# The maximum atomic spin moment and lattice parameter b of crystals of space group P-1

The table below lists the maximum atomic spin moment and lattice parameter b of 8 crystals of space group P-1, all calculated with r2SCAN in the unnamed plane-wave code.

| crystal | max. spin moment of an atom (μB) | b (Å) |
|---|---|---|
| Ta2NbVSe8 | 2.1 | 6.79 |
| TaNbV2Se8 | 1.9 | 6.67 |
| Ba2LaRuO6 | 1.8 | 6.03 |
| Na4CuPdF8 | 0.8 | 5.74 |
| MgMnW2O8 | 4.3 | 5.72 |
| Nb2Cu3O8 | 0.7 | 5.47 |
| Li2CuW2O8 | 0.7 | 5.45 |
| Zn2CuAs2O8 | 0.7 | 5.30 |

The maximum atomic spin moment tends to follow the lattice parameter b. Crystals whose lattice parameter b is larger mostly show a larger maximum atomic spin moment, though not in every case. Compare TaNbV2Se8 with MgMnW2O8. The lattice parameter b is 6.67 Å for TaNbV2Se8 and 5.72 Å for MgMnW2O8, so that of TaNbV2Se8 is larger. Even so, the maximum atomic spin moment of TaNbV2Se8, 1.9 μB, is smaller than that of MgMnW2O8, 4.3 μB. In lattice parameter b, Na4CuPdF8 and MgMnW2O8 are almost alike, at 5.74 Å and 5.72 Å. In maximum atomic spin moment they are not: Na4CuPdF8 has 0.8 μB, MgMnW2O8 has 4.3 μB.

Calculations of this kind do not show whether all of these crystals can be made, and some of them exist only on paper.